Using VASP 6.6.1 with PBE+U, we computed the shear modulus, mean nearest-neighbour distance and bulk modulus of 10 crystals of two elements, and the table reports the results.

| crystal | structure | shear modulus (GPa) | mean nearest-neighbour distance (Å) | bulk modulus (GPa) |
|---|---|---|---|---|
| HgSe | zinc blende | 13.80 | 2.72 | 42.5 |
| CuI | zinc blende | 12.62 | 2.66 | 32.3 |
| MgSe | zinc blende | 16.32 | 2.59 | 45.4 |
| Cu2S | Pn-3m | 3.32 | 2.15 | 54.9 |
| Cu2O | Pn-3m | 7.82 | 1.85 | 96.9 |
| CuBr | zinc blende | 11.64 | 2.49 | 36.3 |
| CdSe | zinc blende | 15.07 | 2.69 | 45.3 |
| WO3 | Cmcm | 64.51 | 1.82 | 148.2 |
| CuCl | zinc blende | 12.19 | 2.36 | 41.6 |
| ZnSe | zinc blende | 27.50 | 2.47 | 56.8 |

The largest mean nearest-neighbour distance in the table belongs to HgSe (2.72 Å), and the smallest to WO3 (1.82 Å). A larger mean nearest-neighbour distance is mostly accompanied by a lower bulk modulus in this set, though not in every case. An example that departs from the trend is MgSe. Its mean nearest-neighbour distance of 2.59 Å lies above the 2.36 Å of CuCl, yet its bulk modulus is higher: 45.4 GPa against 41.6 GPa. The same kind of deviation appears for CdSe relative to CuBr, since CdSe combines a larger mean nearest-neighbour distance (2.69 Å, compared with 2.49 Å) with a higher bulk modulus (45.3 GPa, compared with 36.3 GPa). For CuCl 2.36 Å, CuBr 2.49 Å, CuI 2.66 Å, which varies one element down a group of the periodic table, each step raises the mean nearest-neighbour distance.